Point defects in crystals that contain magnesium: change in volume per atom and distance to the site's neighbours

Listed here are 14 point defects in crystals that contain magnesium together with their change in volume per atom and distance to the site's neighbours. The values come from PBEsol calculations run in SIESTA 5.4.2.

| crystal | crystal structure | defect | change in volume (%) | mean distance to neighbours (Å) |
|---|---|---|---|---|
| MgPbSeS | Cm | 25% Cl, −1.6% biaxial strain in the (11-20) plane | 0.5 | 2.91 |
| LiMgP | P-62m | 11.1% Te | 4.4 | 2.87 |
| Mg2Si | antifluorite | As-doped, cell of 24 atoms | -0.1 | 2.82 |
| Mg2Ge | antifluorite | P-doped, cell of 24 atoms | -1.0 | 2.78 |
| MgSnAs2 | R3m | 14.3% In | 1.1 | 2.64 |
| Mg2AsCl | P3m1 | 11.1% Se, −1.2% biaxial strain in the (0001) plane | 0.8 | 2.56 |
| MgIn2S4 | I4_1/amd | Si-doped, cell of 28 atoms | -2.4 | 2.42 |
| MgO | rock salt | 6.25% Bi | 8.3 | 2.35 |
| MgZn3O4 | P3m1 | 16.7% In | 5.1 | 2.21 |
| Mg3ZnF8 | Pmmm | Ag-doped, cell of 36 atoms | 2.6 | 2.19 |
| Mg4CdO5 | I-4m2 | 20% N | 2.4 | 2.12 |
| MgHgF4 | Cmmm | O-doped, −0.8% biaxial strain in the (100) plane, cell of 24 atoms | 0.5 | 2.09 |
| MgF2 | rutile | 6.25% O, −2.4% biaxial strain in the (001) plane | 0.3 | 2.02 |
| MgZnO2 | P3m1 | Ga-doped, cell of 36 atoms | 0.8 | 1.92 |

The largest distance to the site's neighbours in the table belongs to MgPbSeS with 25% Cl, at 2.91 Å, and the smallest to Ga-doped MgZnO2, at 1.92 Å. No clear trend links the distance to the site's neighbours to the change in volume per atom in the data shown. The mean distance to the site's neighbours is 2.10 Å among the 3 crystals that contain fluorine and 2.51 Å among those that do not.